### Table of longitudinal speed of sound and volume per atom for crystals that contain zinc

For 8 crystals that contain zinc we calculated the longitudinal speed of sound and volume per atom with MACE-MPA-0 in MACE, and the results are gathered in the table below.

| crystal | longitudinal speed of sound (km/s) | volume per atom (Å³) |
|---|---|---|
| ThLaZn4 (Pmmm) | 3.4 | 22.102 |
| ZnCdHgS3 (P3m1) | 3.8 | 24.471 |
| Zn2CdSe2S (P1) | 4.1 | 24.501 |
| ZnIn4CdS8 (F-43m) | 4.6 | 22.848 |
| NaZnP (P4/nmm) | 4.7 | 19.269 |
| Zn3CuO4 (Cm) | 5.5 | 12.314 |
| MgZnW2O8 (P2) | 5.5 | 11.558 |
| ZnCuRh4O8 (F-43m) | 5.6 | 11.494 |

The largest volume per atom in the table belongs to Zn2CdSe2S (24.501 Å³), and the smallest to ZnCuRh4O8 (11.494 Å³). Sorting the table by longitudinal speed of sound shows the volume per atom mostly falling, so crystals with a higher longitudinal speed of sound usually have a smaller volume per atom. One exception to this is Zn2CdSe2S, which has a higher longitudinal speed of sound than ThLaZn4 (4.1 km/s against 3.4 km/s), yet its volume per atom of 24.501 Å³ is larger than the 22.102 Å³ of ThLaZn4. For the 3 crystals that contain oxygen, the volume per atom averages 11.789 Å³, whereas the other crystals come to 22.638 Å³ on average.